We calculated the density, lattice parameter c and mean nearest-neighbour distance of 6 crystals of space group Cm with vdW-DF3-opt2 in Quantum ESPRESSO 7.5 and give the results in the table. Unlike the other columns, the mean atomic mass comes from the formula, not from the calculations.

| crystal | density (g/cm³) | c (Å) | mean atomic mass (u) | mean nearest-neighbour distance (Å) |
|---|---|---|---|---|
| In2TeSe | 5.51 | 8.940 | 109 | 2.724 |
| Ba3SrCaO5 | 5.43 | 8.387 | 62 | 2.526 |
| Ba2Sr2CaO5 | 5.22 | 8.291 | 57 | 2.499 |
| Zn3Al3Sb2AsSe3 | 4.58 | 7.130 | 69 | 2.485 |
| Zn3Al3SbAs2Se3 | 4.52 | 7.044 | 65 | 2.462 |
| Au2GeSe3 | 7.90 | 6.850 | 117 | 2.495 |

The lattice parameter c and the mean nearest-neighbour distance tend to go together. A larger lattice parameter c usually comes with a larger mean nearest-neighbour distance. This does not hold for Zn3Al3Sb2AsSe3 against Au2GeSe3. With 7.130 Å its lattice parameter c is larger than the 6.850 Å of Au2GeSe3, but its mean nearest-neighbour distance is smaller: 2.485 Å compared with 2.495 Å. Of the crystals in the table, In2TeSe has the largest mean nearest-neighbour distance, 2.724 Å, and Zn3Al3SbAs2Se3 the smallest, 2.462 Å.